## Crystals of four elements: calculated formation energy, volume per atom and density

Here are the formation energy, volume per atom and density I got for 7 crystals of four elements. All values were calculated in UPET with PET-MAD-S 1.6.

\begin{tabular}{lrrr}
\hline
crystal & formation energy (eV/atom) & volume per atom (Å³) & density (g/cm³) \\
\hline
Li5CdAg6Sn4 (Fmm2) & -0.185 & 18.59 & 7.09 \\
Na4Cd2CS2 (P4/mmm) & -0.176 & 20.48 & 3.54 \\
LiInPCl (P-6m2) & -0.506 & 25.55 & 3.06 \\
SnBiSbS4 (I-4m2) & -0.284 & 25.57 & 5.36 \\
SrZrGaSb (Amm2) & -0.538 & 27.24 & 5.64 \\
Cd4TeSe2S (Pmm2) & -0.721 & 29.37 & 5.42 \\
Na2LiSbI6 (P4/m) & -1.038 & 38.56 & 4.03 \\
\hline
\end{tabular}

The formation energy and the volume per atom tended to move in opposite directions: where the formation energy was higher, the volume per atom was mostly smaller. Na4Cd2CS2 and Li5CdAg6Sn4 did not fit this. The formation energy of Na4Cd2CS2 was higher (-0.176 eV/atom against -0.185 eV/atom), but its volume per atom was larger, 20.48 Å³ against 18.59 Å³.